For 9 sheets that contain zinc, the energy above the bulk and band gap come from calculations with PBE+D3(BJ) in VASP. The table collects them.

| crystal | form | energy above the bulk (J/m²) | band gap (eV) |
|---|---|---|---|
| ZnSnTe2 | 3 layers | 0.5 | 0.0 |
| ZnPbTeSe | 2 layers | 0.3 | 1.0 |
| MgZnBr4 | 3 layers | 0.2 | 3.4 |
| ZnSiGe2Te2 | 2 layers | 0.7 | 0.0 |
| ZnSiS3 | 3 layers | 0.5 | 0.0 |
| MgZnCl4 | 4 layers | 0.2 | 4.4 |
| MgZnI4 | single layer | 0.2 | 2.1 |
| Zn2PBr | 3 layers | 0.3 | 0.0 |
| ZnCd3Se4 | 2 layers | 0.5 | 1.4 |

The 3 crystals that contain magnesium have a mean band gap of 3.3 eV. The others have a mean of 0.4 eV. As a tendency, the energy above the bulk is lower in crystals whose band gap is larger. ZnCd3Se4 and Zn2PBr break the tendency. With 1.4 eV, ZnCd3Se4 has a larger band gap than Zn2PBr, which has 0.0 eV. Yet the energy above the bulk of ZnCd3Se4, 0.5 J/m², is higher than that of Zn2PBr, 0.3 J/m².